Here we have 9 point defects in crystals that contain phosphorus. Their density of states near the Fermi level and distance to the site's neighbours were computed with PBEsol, using the unnamed code.

```
crystal      crystal structure                      defect  DOS within 0.4 eV of the Fermi level (states/eV per atom)  mean distance to neighbours (Å)
FeNiP                    P-62m                    16.7% As                                                        0.7                           2.3222
Hf3P2                     Pnma  Nb-doped, cell of 40 atoms                                                        0.5                           2.6396
InP                  rock salt  Cl-doped, cell of 32 atoms                                                        0.4                           2.8624
MoP                    WC type  Pt-doped, cell of 36 atoms                                                        0.4                           2.4822
SrHfP2                    R-3m  Eu-doped, cell of 28 atoms                                                        0.3                           2.9145
Hf4BiAsP2                P-6m2  Ti-doped, cell of 32 atoms                                                        0.3                           2.4537
HfP                   P6_3/mmc   C-doped, cell of 32 atoms                                                        0.3                           2.3412
Al4PN3                    P3m1  Ge-doped, cell of 32 atoms                                                        0.1                           2.3775
Ga4In2Sb3P3               Pmm2  Cd-doped, cell of 24 atoms                                                        0.1                           2.6851
```

Looking at the distance to the site's neighbours, Eu-doped SrHfP2 sits at the top with 2.9145 Å, while FeNiP with 16.7% As is at the bottom with 2.3222 Å. For these crystals, the density of states near the Fermi level does not follow the distance to the site's neighbours in any consistent way. Although FeNiP with 16.7% As and C-doped HfP share nearly the same distance to the site's neighbours, 2.3222 Å and 2.3412 Å, their densities of states near the Fermi level of 0.7 states/eV per atom and 0.3 states/eV per atom are clearly different.